## Calculated ionisation energy, electron affinity and band gap of films that contain tantalum

I used the unnamed code with r2SCAN+rVV10 to calculate the ionisation energy, electron affinity and band gap for 7 films that contain tantalum. The table gives the values I obtained.

```
crystal         crystal structure    film  ionisation energy (eV)  electron affinity (eV)  band gap (eV)
SrTa2O6(10-11)              P-31m  10.4 Å                    7.44                    2.61            4.8
YTaO4(110)                   C2/c   9.5 Å                    5.51                    1.09            4.4
LaTaO4(010)                  P2/c  17.0 Å                    7.05                    2.67            4.4
TaGaO4(010)                  P2/c  11.2 Å                    7.90                    4.19            3.7
LiTaO3(11-20)                 R3c   7.8 Å                    7.34                    3.75            3.6
TaInO4(001)                  P2/c   7.8 Å                    6.91                    3.69            3.2
TaVO5(010)                 P2_1/m   7.5 Å                    6.94                    4.94            2.0
```

At the top of the range for electron affinity is TaVO5(010) with 4.94 eV, and at the bottom is YTaO4(110) with 1.09 eV. When I compared the electron affinity with the band gap, a larger electron affinity was most of the time linked to a smaller band gap. I noticed at least one case that does not fit. With 4.19 eV, the electron affinity of TaGaO4(010) is larger than the 3.69 eV of TaInO4(001), but the band gap of TaGaO4(010) is larger, at 3.7 eV against 3.2 eV.